# Calculated ionisation energy and band gap for films with (100) faces

The table lists ionisation energy and band gap for 10 films with (100) faces. All values were calculated with PBEsol in GPAW. The structures were relaxed beforehand with r2SCAN.

| crystal | crystal structure | film | ionisation energy (eV) | band gap (eV) |
|---|---|---|---|---|
| Li2GeO3(100) | Cmc2_1 | 9.7 Å | 6.124 | 3.85 |
| Ga2O3(100) | C2/m | 6.0 Å | 7.197 | 2.16 |
| AlInAsP(100) | Pmn2_1 | 4.1 Å | 5.532 | 1.91 |
| Cd3SeS2(100) | Imm2 | 6.3 Å | 5.841 | 1.68 |
| Cd3Se2S(100) | Imm2 | 8.6 Å | 5.863 | 1.47 |
| Mg5Te3Se2(100) | C2/m | 4.6 Å | 5.416 | 1.26 |
| B3P2N(100) | Imm2 | 7.5 Å | 5.465 | 0.84 |
| Cd2TeSe(100) | P4/nmm | 4.2 Å | 4.776 | 0.73 |
| RbAuI3(100) | C2/m | 5.9 Å | 4.729 | 0.66 |
| KCdSb(100) | P4/nmm | 9.6 Å | 3.151 | 0.30 |

Sorting by ionisation energy roughly sorts by band gap too. The crystals with a higher ionisation energy mostly show a larger band gap. Cd3Se2S(100) goes against this trend. Its ionisation energy is higher than that of AlInAsP(100), 5.863 eV against 5.532 eV. Yet its band gap is smaller, 1.47 eV against 1.91 eV. For band gap, Li2GeO3(100) leads with 3.85 eV. KCdSb(100) comes last with 0.30 eV.